## Computed band gaps of crystals of four elements

The following values are calculated, not measured: band gaps for 20 crystals of four elements, obtained with RPBE+D3 in VASP. Structural relaxation was carried out separately, with PBEsol, prior to these calculations. For clarity, the mean atomic mass is derived from the formula and is not a calculated result.

| crystal | band gap (eV) | mean atomic mass (u) |
|---|---|---|
| GaInSbN (P3m1) | 0.000 | 80 |
| Al6AsP2N3 (P31m) | 0.000 | 28 |
| CaMgCuO3 (Imm2) | 0.000 | 29 |
| Cs2AgBiBr6 (P4/mmm) | 0.000 | 106 |
| Al6As2PN3 (P31m) | 0.000 | 32 |
| Al2Ga4SbN5 (Pm) | 0.000 | 44 |
| Ce2BeAs2Te (P-6m2) | 0.000 | 94 |
| Ga2CuAgSe4 (I-4) | 0.252 | 78 |
| Al2Ga4SbAs5 (Pm) | 0.316 | 69 |
| Sr2Ca2GeSn (Pmn2_1) | 0.363 | 74 |
| AlInS2O (C2) | 0.443 | 44 |
| Na3AlGeSe (Ima2) | 0.540 | 41 |
| Na2Zn2SeC (P4mm) | 0.657 | 45 |
| Al2Ga4SbP5 (Pm) | 0.672 | 51 |
| AlInCu2O4 (R-3m) | 0.806 | 42 |
| MgCdTeS (R3m) | 0.855 | 74 |
| Cs2AgBiBr6 (I4/mmm) | 1.253 | 106 |
| Cs6CuAuO2 (P-6m2) | 1.657 | 109 |
| In2SiGeO7 (Cm) | 2.687 | 40 |
| Mg2SiGeN4 (Pc) | 3.534 | 26 |

For Al2Ga4SbN5 0.000 eV, Al2Ga4SbP5 0.672 eV, Al2Ga4SbAs5 0.316 eV, with one element exchanged down the periodic table, the band gap is not monotonic. The mean atomic mass and the band gap vary largely independently of each other in these data. Averaged over the 4 crystals that contain germanium, the band gap is 1.781 eV. For the rest of the table the mean is 0.432 eV.

Calculations of this kind do not establish whether all of these crystals can actually be made, and some of them exist only on paper.